Crystals that contain oxygen: calculated volume per atom and effective hole mass

Below are 9 crystals that contain oxygen. For each one, VASP calculations at the LAK level give the volume per atom and effective hole mass shown.

```
crystal,volume per atom (Å³),hole mass (mₑ)
AlInO3 (P6_3/mmc),11.085,1.53
ZrTiPb2O6 (I4mm),14.079,0.59
Mg4SeO3 (Pm-3m),12.606,0.73
GeO2 (rutile),9.592,1.34
GeSnO4 (P-42_1m),10.876,1.51
Ti3GeO8 (P2),10.226,1.63
Ta2O5 (Pmmn),14.101,2.21
Zr2SiGeO8 (C2/m),10.914,1.83
Ge2O3 (P2_1/c),11.387,1.75
```

The volume per atom is largest for Ta2O5, at 14.101 Å³, and smallest for GeO2, at 9.592 Å³. The effective hole mass and the volume per atom show no clear relation in this table. If you average the volume per atom over the 5 crystals that contain germanium, you get 10.599 Å³. For the remaining crystals you get 12.968 Å³.